Crystals of space group Cmmm: minimum optical phonon frequency, maximum zone-centre phonon frequency without LO shift and volume per atom

Calculated with PBEsol in VASP, the minimum optical phonon frequency, maximum zone-centre phonon frequency without LO shift and volume per atom of 11 crystals of space group Cmmm are collected in the table below.

| crystal | min. optical phonon at Γ (cm⁻¹) | max. phonon at Γ, no LO shift (cm⁻¹) | volume per atom (Å³) |
|---|---|---|---|
| CdCoF4 | 35.8 | 479 | 13.303 |
| Sr2OF2 | -64.5 | 511 | 16.749 |
| Li2MnF4 | 90.3 | 511 | 11.185 |
| NbMnO4 | 82.6 | 739 | 11.099 |
| Ti2TaMo3 | 52.4 | 245 | 15.749 |
| Sc3AlN4 | 175.9 | 693 | 10.533 |
| MgCoF4 | 67.6 | 509 | 11.179 |
| NbWSe4 | -34.5 | 279 | 21.758 |
| SiCO4 | -648.6 | 990 | 7.427 |
| AgIr | -34.5 | 199 | 15.355 |
| YNbO4 | -179.7 | 784 | 13.076 |

In most cases, the crystals whose maximum zone-centre phonon frequency without LO shift is higher have a smaller volume per atom. Not every pair follows this. For Sr2OF2, the maximum zone-centre phonon frequency without LO shift is higher than for CdCoF4 (511 cm⁻¹ against 479 cm⁻¹), but the volume per atom is larger (16.749 Å³ against 13.303 Å³). Of all entries, NbWSe4 has the largest volume per atom, at 21.758 Å³, and SiCO4 the smallest, at 7.427 Å³.

As is usual for phonon tables, imaginary frequencies appear with a negative sign. A structure with such a frequency is not stable in this form.